### Outward shift of the neighbours and density of states near the Fermi level of tin vacancies in crystals that contain tin from calculation

Listed below are 13 tin vacancies in crystals that contain tin, each with its outward shift of the neighbours and density of states near the Fermi level as calculated with PBEsol in GPAW.

| crystal | crystal structure | defect | mean outward shift of neighbours (Å) | DOS within 0.4 eV of the Fermi level (states/eV per atom) |
|---|---|---|---|---|
| SiGe2Sn | P3m1 | Sn vacancy, cell of 35 atoms | -0.657 | 0.21 |
| Si2GeSn | P3m1 | Sn vacancy, cell of 35 atoms | -0.653 | 0.20 |
| Ge2Sn | P-3m1 | Sn vacancy, cell of 23 atoms | -0.521 | 0.34 |
| Ge4Sn | Imm2 | Sn vacancy, cell of 29 atoms | -0.514 | 0.25 |
| Ge5Sn3 | R3m | Sn vacancy (site 1 of 3), cell of 31 atoms | -0.486 | 0.25 |
| Si2Ge3Sn | P3m1 | Sn vacancy, cell of 23 atoms | -0.407 | 0.26 |
| Si5Ge4Sn3C4 | P3m1 | Sn vacancy (next to 3 C), cell of 47 atoms | -0.167 | 0.22 |
| Li4Au2SiSn | R3m | Sn vacancy, cell of 31 atoms | -0.139 | 0.27 |
| MgCu4Sn | F-43m | Sn vacancy, cell of 23 atoms | -0.048 | 0.33 |
| MnAuSn | half-Heusler | Sn vacancy, cell of 23 atoms | -0.033 | 0.39 |
| Si4GeSn2C5 | P3m1 | Sn vacancy (site 2 of 2), cell of 35 atoms | 0.054 | 0.16 |
| Si2GeSnC2 | I-4m2 | Sn vacancy, cell of 29 atoms | 0.143 | 0.22 |
| SnGeSiC | P3m1 | Sn vacancy, cell of 35 atoms | 0.328 | 0.20 |

In this table the density of states near the Fermi level and the outward shift of the neighbours show no clear relation. Across the table, the density of states near the Fermi level is highest for the Sn vacancy in MnAuSn (0.39 states/eV per atom) and lowest for the Sn vacancy in Si4GeSn2C5 (0.16 states/eV per atom). On average, the density of states near the Fermi level is 0.23 states/eV per atom for the 10 crystals that contain germanium, against 0.33 states/eV per atom for the rest.